Computed bulk modulus and elastic constant C13 of crystals of two elements

The table below lists the bulk modulus and elastic constant C13 of 11 crystals of two elements, calculated with CHGNet 0.3.0 in the chgnet package.

\begin{tabular}{lrrr}
\hline
crystal & structure & bulk modulus (GPa) & C13 (GPa) \\
\hline
GaN & wurtzite & 231.52 & 177.0 \\
SiO2 & rutile & 208.94 & 131.9 \\
NbSi2 & P6\_222 & 183.39 & 139.1 \\
NbP & I4\_1md & 159.48 & 137.4 \\
NbGe2 & P6\_222 & 158.20 & 127.2 \\
Lu2O3 & R-3 & 118.69 & 60.2 \\
Au3Pd & P-6m2 & 117.45 & 105.9 \\
MoO3 & P4/nmm & 95.41 & 59.7 \\
CdO & wurtzite & 93.04 & 77.5 \\
MgS & wurtzite & 42.42 & 30.6 \\
Y2C & R-3m & 39.36 & 22.3 \\
\hline
\end{tabular}

The lowest bulk modulus belongs to Y2C, at 39.36 GPa. The highest belongs to GaN, at 231.52 GPa. On the whole, the elastic constant C13 tends to be higher where the bulk modulus is higher. SiO2 and NbSi2 go against this. The bulk modulus of SiO2 is higher (208.94 GPa against 183.39 GPa), but its elastic constant C13 is lower than that of NbSi2 (131.9 GPa against 139.1 GPa).